Values: transverse speed of sound and density of 7 crystals that contain silicon, obtained from rigid-ion Morse calculations run in LAMMPS.

\begin{tabular}{lrrr}
\hline
crystal & structure & transverse speed of sound (km/s) & density (g/cm³) \\
\hline
ZnSiO3 & Pnma & 4.62 & 5.49 \\
Mg2Si2GeO8 & C2/m & 4.71 & 3.73 \\
TiZn3NiSiO8 & R3m & 3.96 & 5.44 \\
MgSiO3 & R32 & 4.53 & 3.66 \\
Mg2ZnSiO5 & Cmme & 4.33 & 3.87 \\
MgZn3Si4O12 & C2 & 3.63 & 3.93 \\
Si6GeSnO16 & C2/m & 5.36 & 4.79 \\
\hline
\end{tabular}

At the extremes of transverse speed of sound stand Si6GeSnO16 with 5.36 km/s and MgZn3Si4O12 with 3.63 km/s. In this table, transverse speed of sound and density show no clear relation. The 4 crystals that contain zinc average 4.13 km/s in transverse speed of sound, the others 4.87 km/s.